Values of volumes per atom for crystals that contain palladium

The volumes per atom shown here for 10 crystals that contain palladium come from PBE calculations run in VASP. The mean atomic mass is taken from the formula rather than from the calculations.

| crystal | structure | volume per atom (Å³) | mean atomic mass (u) |
|---|---|---|---|
| LaGaPd2Sb | P4/nmm | 21.49 | 108.6 |
| Sm2Co2Pd | Pmc2_1 | 19.25 | 105.0 |
| NiPdSn2 | P2_1/m | 18.67 | 100.6 |
| CaZn4Pd | Cmmm | 17.83 | 68.0 |
| GdPd2P2 | I4/mmm | 16.87 | 86.4 |
| AuPdPt2 | Pmm2 | 16.13 | 173.4 |
| Li3Al2Pd3 | Pmm2 | 14.36 | 49.3 |
| VPdSi | P-62m | 14.27 | 61.8 |
| TiCo2Pd | P4mm | 13.30 | 68.0 |
| Fe5Pd | P-3m1 | 12.72 | 64.3 |

In most cases, the crystals with a higher mean atomic mass also show a larger volume per atom. AuPdPt2 and NiPdSn2 go against the trend. With 173.4 u against 100.6 u, AuPdPt2 has the higher mean atomic mass, yet its volume per atom of 16.13 Å³ is smaller than the 18.67 Å³ of NiPdSn2. The same happens with TiCo2Pd and Li3Al2Pd3: TiCo2Pd has the higher mean atomic mass, 68.0 u versus 49.3 u, while its volume per atom is smaller, 13.30 Å³ versus 14.36 Å³.